### Crystals that contain gadolinium: volume per atom and net spin moment per atom

The volume per atom and net spin moment per atom given here for 8 crystals that contain gadolinium are computed values. They come from PBE+U calculations carried out with VASP 6.6.1. The column for mean atomic mass needs no calculation. The formula of each crystal determines it.

```
crystal               volume per atom (Å³)  net moment per atom (μB)  mean atomic mass (u)
Gd2CdRh2Sn3 (Cmcm)                    23.1                      0.00                 123.6
Gd3Pt4Ge6 (P2_1/m)                    19.7                      0.00                 129.8
Gd3Au3Sb4 (I-43d)                     25.1                      0.00                 155.0
GdNi9Ge2 (I4_1/amd)                   12.8                      0.58                  69.2
Sr9Gd2Mg2Si10 (C2/m)                  26.9                      0.70                  62.3
GdMg3AsP2 (P6_3/mmc)                  23.4                      1.00                  52.4
Gd3Ga7Cu4 (C2/m)                      18.0                      1.55                  86.7
Li23Gd6C (Fm-3m)                      22.5                      1.58                  37.2
```

In this table, the net spin moment per atom mostly falls as the mean atomic mass rises. A few crystals may depart from this. An example against the trend is Gd3Ga7Cu4. Its mean atomic mass of 86.7 u exceeds the 62.3 u of Sr9Gd2Mg2Si10. Its net spin moment per atom of 1.55 μB is nonetheless larger than that of Sr9Gd2Mg2Si10, which is 0.70 μB.